### Maximum zone-centre phonon frequency without LO shift, elastic constant C12 and shear modulus for a set of crystals of space group P-43m that contain nitrogen

The table below lists the maximum zone-centre phonon frequency without LO shift, elastic constant C12 and shear modulus of 7 crystals of space group P-43m that contain nitrogen, which we calculate with r2SCAN in VASP.

```
crystal  max. phonon at Γ, no LO shift (cm⁻¹)  C12 (GPa)  shear modulus (GPa)
In4PN3                                    498      94.72                 44.9
Al4P3N                                    525      79.97                 63.2
Ga4PN3                                    566     114.75                 91.8
Al4PN3                                    604     122.69                 97.1
B4P3N                                     887      86.20                195.3
InB3N4                                   1016     186.11                147.3
B4PN3                                    1190     138.35                275.9
```

The maximum zone-centre phonon frequency without LO shift is highest for B4PN3, at 1190 cm⁻¹, and lowest for In4PN3, at 498 cm⁻¹. Where the maximum zone-centre phonon frequency without LO shift is higher, the shear modulus is mostly higher too. An exception is InB3N4: its maximum zone-centre phonon frequency without LO shift of 1016 cm⁻¹ is higher than that of B4P3N (887 cm⁻¹), while its shear modulus of 147.3 GPa is lower than that of B4P3N (195.3 GPa). Splitting the table, we find a mean maximum zone-centre phonon frequency without LO shift of 1031 cm⁻¹ for the 3 crystals that contain boron and of 548 cm⁻¹ for the rest.